The table below lists maximum shift of a host atom and outward shift of the neighbours for 10 point defects in crystals that contain arsenic. All values were calculated with PBEsol in the unnamed code.

```
crystal,crystal structure,defect,max. shift of a host atom (Å),mean outward shift of neighbours (Å)
Al8SbAs7,C2,"Al vacancy (site 2 of 4), cell of 31 atoms",0.8,-0.354
Al3B2AsP4,R3m,"B-on-Al antisite (site 3 of 3), cell of 40 atoms",0.3,-0.262
Ga3In2As5,R3m,"As vacancy (site 2 of 5), cell of 39 atoms",0.5,-0.247
NaScZn4As4,P2/m,"Zn-on-As antisite (next to 1 Na, 2 Sc and 4 Zn), cell of 30 atoms",0.2,-0.027
Ga7Sb4As3,Cm,"As-on-Ga antisite (site 1 of 7), cell of 28 atoms",0.2,0.117
Ga3In4As7,R3m,"As vacancy (site 4 of 7), cell of 41 atoms",1.1,-0.297
In5As2P2N,R3m,"In-on-As antisite (site 2 of 2), cell of 30 atoms",0.3,0.113
Al3As2P,Imm2,"Al vacancy (next to 3 As and 1 P), cell of 53 atoms",0.2,-0.137
Ga4BSb2As3,R3m,"As vacancy (site 1 of 3), cell of 39 atoms",2.3,-0.589
AlIn6As7,I-4m2,"As vacancy (site 2 of 4), cell of 27 atoms",1.0,-0.180
```

As a general tendency, the outward shift of the neighbours is smaller in crystals whose maximum shift of a host atom is larger. The trend does not hold for the In-on-As antisite in In5As2P2N and the Al vacancy in Al3As2P. Although the In-on-As antisite in In5As2P2N has the larger maximum shift of a host atom (0.3 Å versus 0.2 Å), its outward shift of the neighbours of 0.113 Å is larger than the −0.137 Å of the Al vacancy in Al3As2P. The outward shift of the neighbours is largest for the As-on-Ga antisite in Ga7Sb4As3 (0.117 Å) and smallest for the As vacancy in Ga4BSb2As3 (−0.589 Å).